The following table gives calculated defect formation energy and outward shift of the neighbours for 20 tellurium vacancies. The calculations used PBEsol and were carried out with VASP.

```
crystal      crystal structure                                                       defect  defect formation energy (eV)  mean outward shift of neighbours (Å)
MgHg2Te3                  P3m1                  Te vacancy (next to 4 Hg), cell of 23 atoms                           1.4                                -0.565
GaInTeSe                     –                          Te vacancy, sheet, cell of 35 atoms                           0.8                                -0.379
Zn3HgTe2Se2               Pmm2         Te vacancy (next to 2 Hg and 2 Zn), cell of 31 atoms                           1.4                                -0.218
K4SnTe4                  P-43m                                 Te vacancy, cell of 35 atoms                           0.7                                -0.200
ScTe                  P6_3/mmc                   Te vacancy (site 2 of 2), cell of 31 atoms                           3.6                                -0.188
Pb2TeS                    R-3m                                 Te vacancy, cell of 27 atoms                           2.1                                -0.111
Mg3CdTeS3                 P3m1                                 Te vacancy, cell of 31 atoms                           2.5                                -0.101
ScBiSb2Te6                   –            Te vacancy (site 2 of 6), sheet, cell of 19 atoms                           1.4                                -0.094
ScInSb2Te6                   –            Te vacancy (site 6 of 6), sheet, cell of 19 atoms                           1.2                                -0.085
MoTeSe                       –                          Te vacancy, sheet, cell of 35 atoms                           2.0                                -0.060
BiSbTe3                      –  Te vacancy (next to 1 Bi and 2 Sb), sheet, cell of 19 atoms                           1.3                                -0.054
PdPtTeS                   Pmm2                                 Te vacancy, cell of 31 atoms                           3.1                                -0.051
ScBiTe2Se                    –  Te vacancy (next to 1 Bi and 2 Sc), sheet, cell of 19 atoms                           2.0                                -0.050
Y2TeO2                  I4/mmm                                 Te vacancy, cell of 24 atoms                           3.5                                -0.034
PtTeSe                    P3m1                                 Te vacancy, cell of 26 atoms                           1.9                                -0.007
PdPtTe2Se2                  Pm         Te vacancy (next to 1 Pd and 2 Pt), cell of 23 atoms                           1.9                                 0.003
Sc2Te2Se                     –            Te vacancy (6-fold site), sheet, cell of 34 atoms                           3.3                                 0.017
LaSbTe                  P4/nmm                                 Te vacancy, cell of 23 atoms                           2.6                                 0.109
Te5Se7                      P1                   Te vacancy (site 2 of 5), cell of 35 atoms                           0.8                                 0.213
HgPb3Te3Se                Amm2         Te vacancy (next to 2 Hg and 4 Pb), cell of 31 atoms                           1.4                                 0.301
```

Of the crystals listed, the Te vacancy in HgPb3Te3Se has the largest outward shift of the neighbours (0.301 Å) and the Te vacancy in MgHg2Te3 the smallest (-0.565 Å). No systematic connection between the outward shift of the neighbours and the defect formation energy is apparent in these data. All defects in this set are neutral. Their energies refer to exchange of atoms with the pure elements.